**Gap between filled and empty levels, outward shift of the neighbours and maximum shift of a host atom of selenium vacancies**

We used VASP 6.6.1 with PBE+D3(BJ) to calculate the gap between filled and empty levels, outward shift of the neighbours and maximum shift of a host atom of 6 selenium vacancies. The table shows what came out.

| crystal | crystal structure | defect | gap between filled and empty levels (eV) | mean outward shift of neighbours (Å) | max. shift of a host atom (Å) |
|---|---|---|---|---|---|
| HfSe2 | CdI2 type | Se vacancy, −0.75% biaxial strain in the (0001) plane, cell of 26 atoms | 0.000 | 0.3 | 0.292 |
| ZrHf3Se8 | P-3m1 | Se vacancy (site 2 of 4), cell of 35 atoms | 0.000 | 0.3 | 0.339 |
| Sb2TeSe2 | R3m | Se vacancy (3-fold site), +3% biaxial strain in the (0001) plane, cell of 34 atoms | 0.096 | −0.1 | 0.092 |
| Al4TeSe2S | P3m1 | Se vacancy (site 1 of 2), cell of 31 atoms | 0.137 | −0.2 | 0.235 |
| MoSe2 | P6_3/mmc | Se vacancy, cell of 23 atoms | 0.228 | 0.0 | 0.056 |
| GaIn3Se4 | P3m1 | Se vacancy (site 2 of 4), cell of 31 atoms | 0.379 | −0.3 | 0.283 |

When we compare the gap between filled and empty levels with the outward shift of the neighbours, we see that a larger gap between filled and empty levels usually comes with a smaller outward shift of the neighbours. This does not hold for the Se vacancy in MoSe2 and the Se vacancy in Sb2TeSe2, though: the gap between filled and empty levels of the Se vacancy in MoSe2 is larger (0.228 eV compared with 0.096 eV), yet its outward shift of the neighbours is larger than that of the Se vacancy in Sb2TeSe2 (0.0 Å compared with −0.1 Å).